**Young's modulus, Poisson's ratio and mean nearest-neighbour distance in crystals that contain yttrium**

The table holds calculated Young's modulus, Poisson's ratio and mean nearest-neighbour distance. It covers 11 crystals that contain yttrium. The calculations used PET-MAD-S 1.6 in UPET.

```
crystal               Young's modulus (GPa)  Poisson's ratio  mean nearest-neighbour distance (Å)
ThY3 (Cu3Au type)                      47.3             0.27                                 3.58
YIn3 (Cu3Au type)                      68.8             0.29                                 3.26
LuYF6 (Fm-3m)                          80.3             0.34                                 2.13
YPdBi (half-Heusler)                   96.9             0.31                                 2.89
YSc2As3 (P4/mmm)                      145.7             0.21                                 2.76
YNi2Si2 (I4/mmm)                      185.0             0.27                                 2.44
LaYB4C4 (P4/m)                        234.1             0.24                                 1.78
LuYB4C4 (P4/m)                        252.3             0.24                                 1.74
ThY3N4 (Pm-3m)                        255.6             0.21                                 2.49
Y2Sc3N5 (C2/m)                        325.6             0.17                                 2.27
YAl4N5 (R-3m)                         374.6             0.22                                 2.09
```

- Of all entries, YAl4N5 has the highest Young's modulus: 374.6 GPa. At the other end is ThY3, with 47.3 GPa.
- As a rule, the Young's modulus is lower where the Poisson's ratio is higher. The rule is not strict.
- An exception: LuYB4C4 has a higher Poisson's ratio than YSc2As3 (0.24 against 0.21). Its Young's modulus is higher all the same (252.3 GPa against 145.7 GPa).
- YPdBi and ThY3 form a further exception. With 0.31, YPdBi has a higher Poisson's ratio than ThY3 with 0.27. But the Young's modulus of YPdBi is higher: 96.9 GPa for YPdBi, 47.3 GPa for ThY3.
- Crystals that contain nitrogen: 3 entries, mean Young's modulus 318.6 GPa. All others: mean Young's modulus 138.8 GPa.